# Computed effective electron mass, minimum direct gap and effective hole mass for crystals of four elements

The table below lists the effective electron mass, minimum direct gap and effective hole mass of 8 crystals of four elements, as calculated with PBEsol in SIESTA. The geometries were not relaxed in the present calculations. They had been relaxed earlier with PBE. The mean atomic mass is included for reference. It is obtained from the formula and does not depend on the calculations.

| crystal | structure | mean atomic mass (u) | electron mass (mₑ) | minimum direct gap (eV) | hole mass (mₑ) |
|---|---|---|---|---|---|
| Zr6SiGeO16 | C2 | 38 | 1.536 | 3.994 | 2.06 |
| MgZn4GeO6 | P3m1 | 38 | 0.231 | 1.085 | 3.02 |
| Li3AgBrCl3 | I4mm | 39 | 0.376 | 3.274 | 1.32 |
| YAl2BiO6 | R32 | 45 | 0.370 | 2.519 | 1.26 |
| ZnBeCd2Se4 | Pm | 77 | 0.102 | 0.924 | 0.27 |
| SrAl4PbTe8 | P422 | 102 | 0.270 | 1.696 | 0.58 |
| Cs2PtI3Cl3 | R3m | 105 | 0.788 | 1.137 | 1.21 |
| Cs2Pb2I3Cl3 | Pmm2 | 117 | 0.255 | 1.819 | 0.25 |

On the whole, effective electron mass and minimum direct gap move in the same direction across the table, although individual crystals depart from this. The comparison of Cs2PtI3Cl3 with YAl2BiO6 runs against this tendency. Although the effective electron mass of Cs2PtI3Cl3 is larger, at 0.788 mₑ compared with 0.370 mₑ, its minimum direct gap of 1.137 eV is smaller than the 2.519 eV of YAl2BiO6. The minimum direct gap ranges from 0.924 eV for ZnBeCd2Se4 to 3.994 eV for Zr6SiGeO16.